This table lists Poisson's ratio, elastic constant C33, minimum optical phonon frequency and Debye temperature for 9 crystals of space group I-4m2 that contain oxygen. All values were calculated with MACE-MPA-0 in MACE 0.3.16.

| crystal | Poisson's ratio | C33 (GPa) | min. optical phonon at Γ (cm⁻¹) | elastic Debye temperature (K) |
|---|---|---|---|---|
| Li2NiAuO4 | 0.2717 | 140.3 | 138.7 | 456.5 |
| ZrGeO4 | 0.3540 | 229.0 | 131.5 | 470.9 |
| GdV2BiO8 | 0.3557 | 258.7 | 75.2 | 340.8 |
| LaGdV2O8 | 0.3480 | 283.0 | 104.4 | 382.3 |
| YNbSiGeO8 | 0.3292 | 383.4 | 114.1 | 576.4 |
| LuNbSiGeO8 | 0.3228 | 405.3 | 120.4 | 544.5 |
| TaSi2SbO8 | 0.3480 | 417.9 | 98.6 | 499.0 |
| ZrNbSi2O8 | 0.3087 | 436.2 | 136.4 | 647.5 |
| HfSi2SnO8 | 0.3070 | 444.5 | 136.1 | 579.8 |

The minimum optical phonon frequencies mostly run against the Poisson's ratios. A crystal with a higher Poisson's ratio usually has a lower minimum optical phonon frequency. Compare ZrGeO4 with YNbSiGeO8. The Poisson's ratio of ZrGeO4, 0.3540, is higher than the 0.3292 of YNbSiGeO8. The minimum optical phonon frequency of ZrGeO4, 131.5 cm⁻¹, is higher than the 114.1 cm⁻¹ of YNbSiGeO8. This goes against the tendency. The Poisson's ratio ranges from 0.2717 for Li2NiAuO4 to 0.3557 for GdV2BiO8. Compare ZrGeO4 with GdV2BiO8. Their Poisson's ratios nearly match, at 0.3540 and 0.3557. Their minimum optical phonon frequencies do not, at 131.5 cm⁻¹ and 75.2 cm⁻¹.